### Calculated volume per atom, density and formation energy in crystals of space group C2/m

Here 9 crystals of space group C2/m are listed with volume per atom, density and formation energy. These values were calculated in VASP with PBEsol.

```
crystal	volume per atom (Å³)	density (g/cm³)	formation energy (eV/atom)
CdPb4Te5	32.089	8.2	-0.3439
ZrHf2TiO2	14.474	10.1	-1.8282
Sn2Pb3Se5	27.558	7.6	-0.5002
Ru3PbO8	11.302	7.8	-1.0718
MgHgSe10	24.347	5.8	-0.0803
Ti3SiSe8	20.618	5.4	-0.7924
Mg6CdHgF16	12.098	4.4	-3.0909
Sr2CN2Cl2	20.659	3.3	-1.6493
Sn7TeSe6	26.976	6.3	-0.4189
```

Of the crystals in the table, ZrHf2TiO2 has the highest density, at 10.1 g/cm³. The lowest density belongs to Sr2CN2Cl2, at 3.3 g/cm³. The density does not follow the formation energy in any clear way here. Crystals that contain lead number 3. Their density averages 7.9 g/cm³. The rest average 5.9 g/cm³.

Calculations of this kind do not show whether all of these crystals can be made. Some of them exist only on paper.